# Calculated longitudinal speed of sound, transverse speed of sound, shear modulus and formation energy for crystals of space group P-43m

The table lists longitudinal speed of sound, transverse speed of sound, shear modulus and formation energy for 9 crystals of space group P-43m, calculated with r2SCAN in VASP 6.6.1.

| crystal | longitudinal speed of sound (km/s) | transverse speed of sound (km/s) | shear modulus (GPa) | formation energy (eV/atom) |
|---|---|---|---|---|
| SiGe3C4 | 9.0 | 5.7 | 168.40 | 0.148 |
| Sr4H7F | 5.0 | 3.0 | 27.92 | -1.088 |
| Ga4As3P | 5.3 | 3.1 | 49.79 | -0.469 |
| Mg4Te3Se | 4.1 | 2.0 | 14.71 | -1.146 |
| Si3As4 | 5.5 | 3.3 | 46.52 | -0.053 |
| Nb4Co4Si3Ge | 7.1 | 4.0 | 115.96 | -0.613 |
| Si3Ge4Sn | 5.8 | 3.5 | 54.20 | 0.065 |
| Cd4SeS3 | 4.0 | 1.8 | 16.55 | -0.780 |
| Si7Ge | 8.2 | 4.9 | 66.64 | 0.005 |

Longitudinal speed of sound and formation energy tend to rise together. The trend does not hold for Nb4Co4Si3Ge and Si3As4. Nb4Co4Si3Ge has the higher longitudinal speed of sound, 7.1 km/s against 5.5 km/s, but its formation energy is lower, -0.613 eV/atom against -0.053 eV/atom. At 0.148 eV/atom, the formation energy of SiGe3C4 is the highest formation energy in the table. At -1.146 eV/atom, that of Mg4Te3Se is the lowest formation energy. Averaged over the 5 crystals that contain silicon, the formation energy is -0.090 eV/atom. Over the others it is -0.871 eV/atom.